Crystals that contain tellurium: elastic constant C11 and transverse speed of sound

We calculate the elastic constant C11 and transverse speed of sound of 16 crystals that contain tellurium with SevenNet-l3i5, running SevenNet 0.13.0, and collect the results in this table. We derive the mean atomic mass from the chemical formula, not from the calculations. Calculations of this kind cannot tell whether every crystal here can be made. Some of them exist only on paper.

| crystal | mean atomic mass (u) | C11 (GPa) | transverse speed of sound (km/s) |
|---|---|---|---|
| Mg6WTeO12 (R-3) | 32.46 | 210 | 3.5 |
| Li2PbTeO6 (R3) | 44.47 | 173 | 3.1 |
| Mg6Te4SeS (P3) | 63.94 | 56 | 2.0 |
| Zn2TeSe (P-4m2) | 84.33 | 84 | 2.0 |
| Zn6Te4SeS (P3) | 84.48 | 73 | 1.9 |
| TaTeF2 (P4/mmm) | 86.64 | 243 | 2.4 |
| Zn5Te4Se (I-4m2) | 91.63 | 80 | 1.9 |
| SnPbTeO2 (I4mm) | 97.10 | 95 | 1.4 |
| Zn3CdTe4 (P-43m) | 102.37 | 55 | 1.8 |
| BaTiTe3 (P6_3/mmc) | 113.60 | 56 | 1.1 |
| Sn2Te3Se (R-3m) | 116.53 | 35 | 1.1 |
| CdTe (zinc blende) | 120.00 | 45 | 1.5 |
| SnTe2 (Fd-3m) | 124.64 | 22 | 1.0 |
| Pb2TeS (P4/mmm) | 143.51 | 68 | 1.6 |
| SnPb3Te3S (P4/mmm) | 144.40 | 65 | 1.7 |
| Hg5Te4S (R3m) | 154.54 | 55 | 1.3 |

In most cases, a crystal whose transverse speed of sound is higher also has a higher elastic constant C11. Mg6Te4SeS breaks the pattern relative to SnPbTeO2. Its transverse speed of sound is higher (2.0 km/s against 1.4 km/s), while its elastic constant C11 is lower (56 GPa against 95 GPa). SnTe2 shows the lowest elastic constant C11 (22 GPa), while TaTeF2 shows the highest (243 GPa).